**Films with (10-10) faces and their surface energy, mean nearest-neighbour distance and net spin moment per atom**

The table lists surface energy, mean nearest-neighbour distance and net spin moment per atom for 6 films with (10-10) faces. All values were calculated with PBEsol in VASP.

| crystal | crystal structure | film | surface energy (J/m²) | mean nearest-neighbour distance (Å) | net moment per atom (μB) |
|---|---|---|---|---|---|
| Ni(10-10) | hcp | 10.6 Å | 2.349 | 2.4084 | 0.651 |
| CoPt(10-10) | R-3m | 4.6 Å | 2.255 | 2.4441 | 1.204 |
| CrFeSb2(10-10) | P-3m1 | 3.4 Å | 1.251 | 2.5717 | 1.460 |
| CrSb(10-10) | NiAs type | 13.7 Å | 1.169 | 2.6795 | 1.375 |
| MnCrTe2(10-10) | P-3m1 | 14.2 Å | 0.614 | 2.7466 | 1.833 |
| Cs2ScCoBr6(10-10) | P-3m1 | 13.1 Å | 0.102 | 2.8056 | 0.200 |

The order by mean nearest-neighbour distance is the order by surface energy turned around, without exception. The mean nearest-neighbour distance is largest for Cs2ScCoBr6(10-10) and smallest for Ni(10-10), at 2.8056 Å and 2.4084 Å respectively.